**Sheets that contain gallium, calculated mean nearest-neighbour distance, interlayer binding energy and layer spacing**

The table lists the mean nearest-neighbour distance, interlayer binding energy and layer spacing of 7 sheets that contain gallium, calculated with PET-OMat-S+D3(BJ) in UPET 0.3.1.

| crystal | form | mean nearest-neighbour distance (Å) | binding energy of the two layers (J/m²) | layer spacing (Å) |
|---|---|---|---|---|
| GaTe | parallel, Te over Te | 2.56 | 0.1762 | 9.06 |
| ScGaS3 | parallel, S over a deeper S | 2.34 | 0.4341 | 8.94 |
| Ga2SeS | parallel, S over Se | 2.41 | 0.1924 | 8.42 |
| GaInTeS | turned 180°, S over Ga | 2.60 | 0.3007 | 8.16 |
| GaInSeS | turned 180°, Se over In | 2.51 | 0.3003 | 8.05 |
| GaSe | parallel, Se over Ga | 2.46 | 0.2867 | 7.94 |
| GaInS2 | turned 180°, S over In | 2.45 | 0.2919 | 7.92 |

GaTe has the largest layer spacing in the table, 9.06 Å. The smallest value, 7.92 Å, belongs to GaInS2. For these crystals, the layer spacing and the interlayer binding energy appear unrelated. For the 3 crystals that contain indium, the layer spacing averages 8.04 Å. The remaining crystals average 8.59 Å.